Calculated surface energy and work function of films with (010) faces

This table holds 8 films with (010) faces. Each row gives the surface energy and work function, calculated with PBE in VASP.

```
crystal	crystal structure	film	surface energy (J/m²)	work function (eV)
YGe(010)	Cmcm	5.4 Å	0.99	2.662
ZrTi3N4(010)	C2/m	7.7 Å	2.60	2.923
ZrTa2C3(010)	Immm	4.6 Å	1.69	3.092
Hf2CN(010)	C2/m	8.1 Å	3.19	3.198
Zr2HfAl3Ni3(010)	Amm2	11.9 Å	2.09	3.708
InAu2Sb(010)	P2_1/m	8.6 Å	0.28	4.206
NbIrGe(010)	Pnma	5.9 Å	2.25	4.597
TiMo(010)	Cmmm	7.0 Å	2.17	4.652
```

The surface energy neither rises nor falls in any clear way with the work function here. The surface energy ranges from 0.28 J/m² for InAu2Sb(010) to 3.19 J/m² for Hf2CN(010).